## The density, mean nearest-neighbour distance and formation energy of crystals that contain ruthenium

I ran PBEsol calculations in VASP 6.6.1 for 12 crystals that contain ruthenium, and the table gives the density, mean nearest-neighbour distance and formation energy that came out of them.

```
crystal     structure  density (g/cm³)  mean nearest-neighbour distance (Å)  formation energy (eV/atom)
Sr2CaRuO6        I4/m             5.12                                2.072                     −2.2874
Co2NiRuSi8       C2/m             5.29                                2.305                     −0.5036
Co3RuSi8         R-3m             5.33                                2.293                     −0.5190
SrCaRu2O6       Fm-3m             6.00                                2.107                     −1.8372
AlGaRu           Fdd2             7.98                                2.558                     −0.5849
Al3RhRu2       P4/mmm             8.12                                2.566                     −0.8066
Ti2RuMo2       I4/mmm             8.71                                2.645                     −0.4272
CoRuSn2        P6/mmm             9.15                                2.625                     −0.0507
RuMoN2       P6_3/mmc             9.61                                2.129                     −0.1175
AlRu3           Fm-3m            10.08                                2.604                     −0.0092
RhRu2            Cmcm            12.64                                2.627                     −0.0103
Ir3RuSi3Ge         R3            12.95                                2.496                     −0.5106
```

- Of all the crystals here, Ir3RuSi3Ge has the highest density (12.95 g/cm³), while Sr2CaRuO6 has the lowest (5.12 g/cm³).
- On the whole, the density is higher where the formation energy is higher, though not in every case.
- Co2NiRuSi8 and Al3RhRu2 go against this: with −0.5036 eV/atom against −0.8066 eV/atom, Co2NiRuSi8 has the higher formation energy, while its density (5.29 g/cm³) is lower than that of Al3RhRu2 (8.12 g/cm³).
- The same kind of exception occurs with CoRuSn2 and Ir3RuSi3Ge. Although CoRuSn2 has a higher formation energy (−0.0507 eV/atom, versus −0.5106 eV/atom for Ir3RuSi3Ge), its density is lower, namely 9.15 g/cm³ versus 12.95 g/cm³.
- The formation energy of Co3RuSi8 (−0.5190 eV/atom) is close to that of Ir3RuSi3Ge (−0.5106 eV/atom). Their densities, however, differ clearly, at 5.33 g/cm³ and 12.95 g/cm³.
- Averaged over the 3 crystals that contain cobalt, the density is 6.59 g/cm³, compared with 9.02 g/cm³ for the remaining crystals.

These calculations cannot tell us whether every one of these crystals can actually be made. Some are known only on paper.